**Crystals that contain europium and their calculated volume per atom and net spin moment per atom outside the frozen 4f shells**

We calculated the volume per atom and net spin moment per atom outside the frozen 4f shells of 11 crystals that contain europium with PBE+U, using VASP 6.6.1, and the results are collected in the following table.

```
crystal        structure  volume per atom (Å³)  net moment per atom, without frozen 4f (μB)
Eu2HoRh2Ge3         Cmcm                  22.4                                          1.8
EuEr2Pt2          P4/mbm                  24.3                                          1.5
Eu2TmZn4Ge4         Immm                  20.5                                          1.3
SmEuCuS3            Pnma                  22.6                                          1.2
EuHoGa6         P6_3/mmc                  20.3                                          0.9
Sm2Eu3Ge8Sn2       P-3m1                  25.9                                          0.5
Ba2Sm4EuO9            R3                  18.1                                          0.4
EuEr4Zn15           R-3m                  19.4                                          0.4
EuDyOsB2            Pnma                  19.4                                          0.0
Li8Nd5Eu2Ge10       Cmmm                  21.1                                          0.0
SmEu2Al             Imma                  33.2                                          0.0
```

A comparison of the net spin moment per atom outside the frozen 4f shells with the volume per atom reveals no clear trend for the crystals listed.